Below are 13 crystals of four elements. For each, the table gives Young's modulus, Debye temperature and longitudinal speed of sound as calculated with PBE+D3 in CP2K 2026.2.

```
crystal               Young's modulus (GPa)  elastic Debye temperature (K)  longitudinal speed of sound (km/s)
Cs2AgSbBr6 (Fm-3m)                       30                         161.61                                3.06
Cs3RbBr2Cl2 (I4/mmm)                     14                         120.75                                2.38
Al3GaSb2As2 (Pm)                         88                         317.51                                4.96
CsRb3Br2Cl2 (I4/mmm)                     16                         136.12                                2.58
AlTlAsP (P3m1)                           74                         258.11                                4.19
AlIn3SbAs3 (P3m1)                        63                         235.15                                4.04
Cd2Hg2SeS3 (P3m1)                        38                         166.74                                3.40
Sr2Zn4InTl (R-3m)                        38                         170.23                                2.84
AlIn2AsP2 (P3m1)                         83                         309.55                                4.98
AlInBiAs (Pmm2)                          59                         211.36                                3.67
Al2Ga3Sb3N2 (Imm2)                       96                         322.22                                4.81
Li4PbSe2I2 (P4/mmm)                      30                         177.92                                3.05
In2Ag4SnSb (Pmm2)                        30                         133.44                                3.04
```

Young's modulus and Debye temperature tend to rise together. Where the Young's modulus is higher, the Debye temperature is mostly higher. Cd2Hg2SeS3 goes against this: its Young's modulus is higher than that of Li4PbSe2I2 (38 GPa against 30 GPa), yet its Debye temperature is lower (166.74 K against 177.92 K). The 6 crystals that contain aluminium have a mean Debye temperature of 275.65 K. The others have a mean Debye temperature of 152.40 K. Debye temperature ranges from 120.75 K for Cs3RbBr2Cl2 to 322.22 K for Al2Ga3Sb3N2.